The table lists the elastic constant C12 and elastic constant C33 of 12 crystals that contain phosphorus, calculated with PET-OMAD-S in UPET.

| crystal | C12 (GPa) | C33 (GPa) |
|---|---|---|
| GaIn2Sb2P (I-4m2) | 21.63 | 72.0 |
| SrGa2P2 (P6_3/mmc) | 32.48 | 121.8 |
| Mg4PCl5 (P-62m) | 39.61 | 95.5 |
| Al5InAsP5 (R3) | 56.85 | 150.4 |
| CdSnBiP (R3m) | 37.16 | 59.8 |
| Sn3P4 (P6_3/m) | 35.25 | 65.1 |
| Li2TaPO6 (P4/m) | 140.38 | 456.1 |
| In4SbP3 (R3m) | 39.78 | 107.5 |
| AlGa2As2P (P3m1) | 44.36 | 135.5 |
| Nb4PC2S (P-6m2) | 117.12 | 318.7 |
| Zn3InAs2P (P-6m2) | 54.56 | 104.2 |
| In4As3P (I-42m) | 44.17 | 78.1 |

On the whole, sorting by elastic constant C12 also sorts by elastic constant C33, with some departures. In4As3P and SrGa2P2 do not fit. The elastic constant C12 is higher for In4As3P (44.17 GPa against 32.48 GPa), while the elastic constant C33 of In4As3P is lower (78.1 GPa against 121.8 GPa). The highest elastic constant C12 in the table belongs to Li2TaPO6 (140.38 GPa), the lowest to GaIn2Sb2P (21.63 GPa).